### Films with (11-20) faces: surface energy and mean nearest-neighbour distance

Calculated values of surface energy and mean nearest-neighbour distance are reported here for 9 films with (11-20) faces. All calculations used PET-MAD-S 1.6+D3(BJ) as implemented in UPET.

| crystal | crystal structure | film | surface energy (J/m²) | mean nearest-neighbour distance (Å) |
|---|---|---|---|---|
| AlBN2(11-20) | R3m | 5.7 Å | 1.075 | 1.5412 |
| Al4C3(11-20) | R-3m | 6.7 Å | 2.199 | 1.9402 |
| CsRbTiF6(11-20) | P3m1 | 12.1 Å | 0.441 | 2.0879 |
| BeSe(11-20) | wurtzite | 3.7 Å | 0.556 | 2.1417 |
| Ga2S3(11-20) | R-3c | 6.2 Å | 0.516 | 2.2878 |
| Zn3Cd2S5(11-20) | R3m | 3.9 Å | 0.497 | 2.2887 |
| Al2GaP3(11-20) | P3m1 | 7.8 Å | 1.119 | 2.3249 |
| Ca2NCl(11-20) | P-3m1 | 7.2 Å | 1.077 | 2.3670 |
| GaInSb2(11-20) | P3m1 | 6.8 Å | 0.567 | 2.6780 |

Of all entries, GaInSb2(11-20) shows the largest mean nearest-neighbour distance (2.6780 Å) and AlBN2(11-20) the smallest (1.5412 Å). No clear relation between surface energy and mean nearest-neighbour distance is seen in this table. The surface energy of BeSe(11-20) (0.556 J/m²) is close to that of GaInSb2(11-20) (0.567 J/m²), while their mean nearest-neighbour distances are 2.1417 Å and 2.6780 Å.